The 17 crystals that contain antimony in the table come with their mean nearest-neighbour distance and density. These are SevenNet-l3i5 results from SevenNet 0.13.0. The mean atomic mass is not a calculated result. It follows from the formula.

<table>
<tr><th>crystal</th><th>structure</th><th>mean nearest-neighbour distance (Å)</th><th>density (g/cm³)</th><th>mean atomic mass (u)</th></tr>
<tr><td>CoOsSb4</td><td>P2/m</td><td>2.57</td><td>9.65</td><td>122.7</td></tr>
<tr><td>Cu6SnSb</td><td>P4/mmm</td><td>2.73</td><td>8.83</td><td>77.7</td></tr>
<tr><td>HfTiSbP</td><td>P3m1</td><td>2.60</td><td>8.08</td><td>94.8</td></tr>
<tr><td>AgSbTeSe</td><td>I-4m2</td><td>2.89</td><td>6.85</td><td>109.1</td></tr>
<tr><td>NdSb</td><td>rock salt</td><td>3.20</td><td>6.73</td><td>133.0</td></tr>
<tr><td>TiSb</td><td>NiAs type</td><td>2.81</td><td>6.34</td><td>84.8</td></tr>
<tr><td>CoSb2O6</td><td>P4_2/mnm</td><td>2.02</td><td>6.28</td><td>44.3</td></tr>
<tr><td>LaAl2SbO6</td><td>I-42m</td><td>2.03</td><td>6.24</td><td>41.1</td></tr>
<tr><td>Y2V2AlSb</td><td>Amm2</td><td>2.77</td><td>5.39</td><td>71.4</td></tr>
<tr><td>LaTiSbO6</td><td>P312</td><td>2.04</td><td>5.35</td><td>44.9</td></tr>
<tr><td>GaIn3Sb2As2</td><td>R3m</td><td>2.69</td><td>5.32</td><td>100.9</td></tr>
<tr><td>AlIn6Sb7</td><td>R3</td><td>2.81</td><td>5.23</td><td>112.0</td></tr>
<tr><td>ZnSiSbAs</td><td>R3m</td><td>2.53</td><td>4.79</td><td>72.5</td></tr>
<tr><td>Li2SbAsO6</td><td>R-3</td><td>1.93</td><td>4.62</td><td>30.7</td></tr>
<tr><td>Al5GaSb6</td><td>Cm</td><td>2.69</td><td>4.29</td><td>77.9</td></tr>
<tr><td>Mg3Sb2</td><td>Pn-3m</td><td>2.90</td><td>3.51</td><td>63.3</td></tr>
<tr><td>Al8Sb3AsP4</td><td>R3m</td><td>2.46</td><td>3.31</td><td>48.7</td></tr>
</table>

The mean nearest-neighbour distance ranges from 1.93 Å for Li2SbAsO6 to 3.20 Å for NdSb. Crystals with a higher mean atomic mass mostly have a larger mean nearest-neighbour distance as well. The tendency does not hold for CoOsSb4 compared with Mg3Sb2. CoOsSb4 has the higher mean atomic mass, 122.7 u against 63.3 u. Its mean nearest-neighbour distance of 2.57 Å is still smaller than the 2.90 Å of Mg3Sb2.